### Table of density and minimum direct gap for crystals that contain chlorine

Calculations with optB88-vdW in CP2K give the density and minimum direct gap for each of the 7 crystals that contain chlorine in the table.

| crystal | structure | density (g/cm³) | minimum direct gap (eV) |
|---|---|---|---|
| K2PdBr3Cl | Amm2 | 3.431 | 0.913 |
| ZrCl4 | P2/c | 2.876 | 3.454 |
| ScTaCl8 | P2 | 3.256 | 2.067 |
| Cs2NaScCl6 | Fm-3m | 3.174 | 3.905 |
| SnCl4 | P2/c | 3.210 | 1.871 |
| HgCl | I4/mmm | 6.974 | 2.591 |
| CaCl2 | Pnnm | 2.233 | 5.390 |

Of the crystals in the table, HgCl has the highest density (6.974 g/cm³) and CaCl2 has the lowest density (2.233 g/cm³). There is a general trend in the table. When the minimum direct gap is larger, the density is in most cases lower. Not every pair follows the tendency. HgCl has the larger minimum direct gap (2.591 eV, compared with 1.871 eV for SnCl4), yet its density is higher (6.974 g/cm³, compared with 3.210 g/cm³).